Worked example with crystals of four elements: volume per atom and transverse speed of sound

Below you will find 14 crystals of four elements. Their volume per atom and transverse speed of sound were calculated with PET-OMat-S, and UPET was the program used. Calculations of this kind do not tell us whether all of these crystals can be made, and some of them exist only on paper.

\begin{tabular}{lrrr}
\hline
crystal & structure & volume per atom (Å³) & transverse speed of sound (km/s) \\
\hline
CrAlMo4N6 & R3 & 9.6 & 4.548 \\
Ta2W4C5N & Cm & 10.8 & 3.936 \\
Al4Co2CuRu & I4/mmm & 12.5 & 3.689 \\
Al3GaIn2P6 & Cm & 22.6 & 3.388 \\
Ti8Mn4Be3Os & Pm-3m & 13.3 & 3.190 \\
Al6Sb3As2P & Pmm2 & 26.2 & 2.976 \\
Fe3CoNi5Pt3 & Pmm2 & 12.4 & 2.735 \\
AlGa4Sb3P2 & R3m & 26.4 & 2.608 \\
K2BiSbS4 & C2/m & 27.2 & 2.363 \\
NiCuRh4S8 & F-43m & 16.8 & 2.287 \\
SnPb3Te2S2 & P4/mmm & 31.1 & 1.769 \\
YVPb2O6 & Amm2 & 16.2 & 1.718 \\
NiRhBiAs & P3m1 & 18.1 & 1.471 \\
CdPbTeSe & R3m & 29.3 & 1.458 \\
\hline
\end{tabular}

One trend stands out: when the volume per atom is larger, the transverse speed of sound is in most cases lower. Not every pair follows it. Compare Al6Sb3As2P and YVPb2O6: the volume per atom of Al6Sb3As2P is 26.2 Å³, that of YVPb2O6 is 16.2 Å³, but for the transverse speed of sound we find 2.976 km/s for Al6Sb3As2P and 1.718 km/s for YVPb2O6, so the transverse speed of sound of Al6Sb3As2P is higher. Another counterexample comes from K2BiSbS4 and NiRhBiAs. If you look at the volume per atom, K2BiSbS4 has the larger value (27.2 Å³ against 18.1 Å³). Now look at the transverse speed of sound. Here K2BiSbS4 has 2.363 km/s and NiRhBiAs has 1.471 km/s, so the transverse speed of sound of K2BiSbS4 is higher than that of NiRhBiAs.